### Calculated surface energy and density of states near the Fermi level for a set of films with (110) faces

Below are PBE values of surface energy and density of states near the Fermi level for 14 films with (110) faces, obtained with Quantum ESPRESSO 7.5.

```
crystal,crystal structure,film,surface energy (J/m²),DOS within 0.2 eV of the Fermi level (states/eV per atom)
NiCu(110),CsCl type,4.0 Å,1.7,1.56
Nb(110),bcc,9.3 Å,2.1,1.34
WMo3(110),Cmme,7.8 Å,3.1,0.98
CoPdSiGe(110),P4mm,9.3 Å,0.9,0.65
ScZnAlPd(110),F-43m,4.5 Å,1.2,0.63
PdSe2(110),Pa-3,4.4 Å,0.5,0.61
MnSb4(110),C2/m,3.9 Å,0.5,0.57
Ta2VC3(110),I4/mmm,6.6 Å,1.5,0.53
MgPtSb(110),half-Heusler,9.0 Å,0.9,0.53
WMoSi3Ge(110),P4mm,9.2 Å,2.0,0.52
YAlSi(110),Cmcm,14.9 Å,1.4,0.46
CdCu2(110),I4/mmm,6.5 Å,0.9,0.42
LaSb2(110),Cmce,6.7 Å,0.6,0.39
TiTaC2(110),P4/mmm,4.4 Å,1.8,0.36
```

No clear trend links the density of states near the Fermi level to the surface energy for these crystals. A mean surface energy of 0.7 J/m² holds for the 3 crystals that contain antimony, compared with 1.6 J/m² for the others.